### Calculated minimum direct gap and electron affinity for films with (110) faces

Listed here are 9 films with (110) faces together with their minimum direct gap and electron affinity. The values were computed with PBEsol in SIESTA.

| crystal | crystal structure | film | minimum direct gap (eV) | electron affinity (eV) |
|---|---|---|---|---|
| Na2PtH6(110) | Fm-3m | 10.2 Å | 3.549 | 2.506 |
| SiC(110) | zinc blende | 7.7 Å, H-capped | 2.092 | 3.184 |
| Mg2ZnCdO4(110) | P4mm | 4.4 Å | 2.049 | 3.359 |
| Sn(110) | diamond | 4.6 Å, H-capped | 1.621 | 3.412 |
| SiGe2Sn(110) | I-42d | 10.3 Å, H-capped | 1.081 | 3.443 |
| GeSn(110) | zinc blende | 8.6 Å, H-capped | 0.857 | 3.597 |
| InP(110) | zinc blende | 22.8 Å | 1.024 | 4.027 |
| HgTe(110) | zinc blende | 11.6 Å | 0.765 | 4.055 |
| ZnO(110) | zinc blende | 8.1 Å | 1.470 | 4.357 |

- Of all entries, Na2PtH6(110) has the largest minimum direct gap (3.549 eV) and HgTe(110) the smallest (0.765 eV).
- As a tendency, the crystals whose minimum direct gap is larger show a smaller electron affinity.
- Compared with GeSn(110), ZnO(110) has a larger minimum direct gap, 1.470 eV against 0.857 eV. Its electron affinity, however, is larger: 4.357 eV against 3.597 eV.